### Calculated net spin moment per atom and work function of films that contain cobalt

For 9 films that contain cobalt, the table gives the net spin moment per atom and work function as calculated with rVV10 in VASP 6.6.1. The structures entering these calculations are those obtained earlier by relaxation with PBEsol.

```
crystal,crystal structure,film,net moment per atom (μB),work function (eV)
ThCo2Si2(100),I4/mmm,4.0 Å,0.00,4.3
CaCo2As2(101),–,"11 Å, As at the surface",0.06,4.7
Ca3Co6As4P2(101),–,"11 Å, P at the surface",0.06,4.7
Cr6Co(111),–,"11 Å, Co at the surface",0.19,4.8
Ti2CoO3(11-20),–,"8 Å, Co at the surface",0.22,4.6
AlCo2Cu2(110),Imm2,8.3 Å,0.54,4.9
CoNi2(0001),P-3m1,18.0 Å,0.99,5.1
Co4AgPd(110),–,"7 Å, Ag at the surface",1.21,4.9
Co2Pd(110),–,"7 Å, Pd at the surface",1.29,5.1
```

In most cases, where the net spin moment per atom is larger, the work function is larger too. Compare Ti2CoO3(11-20) and CaCo2As2(101): the first has the larger net spin moment per atom, 0.22 μB against 0.06 μB, but its work function is smaller, 4.6 eV against 4.7 eV.